## Crystals of space group P-43m: density, Debye temperature and Young's modulus

The table lists the density, Debye temperature and Young's modulus of 15 crystals of space group P-43m, calculated with PBE in VASP.

\begin{tabular}{lrrr}
\hline
crystal & density (g/cm³) & elastic Debye temperature (K) & Young's modulus (GPa) \\
\hline
GaB3P4 & 3.4 & 779 & 258.9 \\
Hf3SiO8 & 9.1 & 479 & 239.5 \\
Al3InP4 & 3.0 & 443 & 107.3 \\
GaIn3N4 & 6.5 & 412 & 158.0 \\
Ti4NiPt3Si4 & 8.0 & 398 & 192.0 \\
Li4ZnCd3P4 & 4.2 & 382 & 95.1 \\
Si3As4 & 4.1 & 360 & 95.1 \\
Zn3CdO4 & 5.7 & 338 & 90.2 \\
AlIn3P4 & 4.1 & 328 & 87.8 \\
GaIn3P4 & 4.5 & 316 & 88.3 \\
In4P3N & 5.0 & 296 & 84.5 \\
Li4ZnCd3As4 & 5.0 & 292 & 71.7 \\
Si3Sn5 & 4.7 & 270 & 76.5 \\
NaLi4Ag3S4 & 3.8 & 267 & 45.2 \\
Cu4SO & 5.1 & 124 & 12.9 \\
\hline
\end{tabular}

The Debye temperature and the Young's modulus tend to rise together. Compare Al3InP4 with Ti4NiPt3Si4: the Debye temperature is 443 K and 398 K, so Al3InP4 has the higher Debye temperature. The Young's modulus of Al3InP4 (107.3 GPa) is nevertheless lower than that of Ti4NiPt3Si4 (192.0 GPa). The Debye temperature ranges from 124 K for Cu4SO to 779 K for GaB3P4.

With PBE, calculated volumes tend to be slightly too large. The densities are correspondingly slightly too low.